### Results for crystals of space group P-3m1 that contain phosphorus: band gap and volume per atom

Below are band gap and volume per atom for 6 crystals of space group P-3m1 that contain phosphorus, as obtained from calculations with PBEsol in VASP.

```
crystal	band gap (eV)	volume per atom (Å³)
MnCr2P3	0.0	11.897
CrMoP2	0.0	13.054
MgCd2P2	0.3	20.117
CaCd2P2	0.9	21.703
SrCd2P2	0.8	23.179
BaCd2P2	0.8	24.760
```

Volume per atom and band gap tend to move together here. Crystals with a larger volume per atom mostly show a larger band gap. The tendency does not hold for BaCd2P2 compared with CaCd2P2. With volume per atom values of 24.760 Å³ and 21.703 Å³, their band gaps are 0.8 eV and 0.9 eV, so the band gap of BaCd2P2 is smaller. Band gaps calculated with PBEsol are usually smaller than measured ones.